We report the minimum optical phonon frequency, elastic constant C12 and shear modulus of 15 crystals of space group R-3. The values were obtained from MACE-MPA-0 calculations in MACE. The column for mean atomic mass is derived from the formula, not from the calculations.

| crystal | min. optical phonon at Γ (cm⁻¹) | mean atomic mass (u) | C12 (GPa) | shear modulus (GPa) |
|---|---|---|---|---|
| TaPb2BiO6 | 14.04 | 90.03 | 94.0 | 35 |
| TaSn2BiO6 | −94.67 | 72.33 | 91.3 | 20 |
| La2TiPbO6 | 47.21 | 62.89 | 116.5 | 39 |
| Zr7Pb2O16 | 38.62 | 52.36 | 142.8 | 71 |
| Cu2ReMoO6 | 88.72 | 50.52 | 148.8 | 47 |
| ZrCdO3 | 102.39 | 50.33 | 131.5 | 39 |
| Li2NbOsO6 | 133.60 | 39.30 | 67.6 | 68 |
| Li2ReMoO6 | 155.99 | 39.20 | 80.6 | 64 |
| AlGaS3 | 68.72 | 38.58 | 79.8 | 23 |
| ZnSiCl6 | 38.53 | 38.27 | 11.9 | 10 |
| AlInO3 | 136.01 | 37.96 | 137.0 | 88 |
| FeNiGe2O6 | 146.09 | 35.58 | 112.5 | 45 |
| FeNiSi2O6 | 125.12 | 26.67 | 105.7 | 36 |
| FeNiC2O6 | 165.92 | 23.46 | 97.7 | 49 |
| MgSiO3 | 265.49 | 20.08 | 141.8 | 117 |

The shear modulus is highest for MgSiO3 and lowest for ZnSiCl6. A higher shear modulus generally goes with a higher minimum optical phonon frequency, although not in every case.

Zr7Pb2O16 and FeNiGe2O6 run against this tendency. Zr7Pb2O16 has the higher shear modulus of the two (71 GPa against 45 GPa), yet its minimum optical phonon frequency is lower (38.62 cm⁻¹ against 146.09 cm⁻¹). Along FeNiC2O6 49 GPa, FeNiSi2O6 36 GPa, FeNiGe2O6 45 GPa, where only one element changes down a group, the shear modulus goes up at some steps and down at others. The table reports imaginary phonon frequencies with a negative sign. Any such frequency implies that the structure is not stable in this form.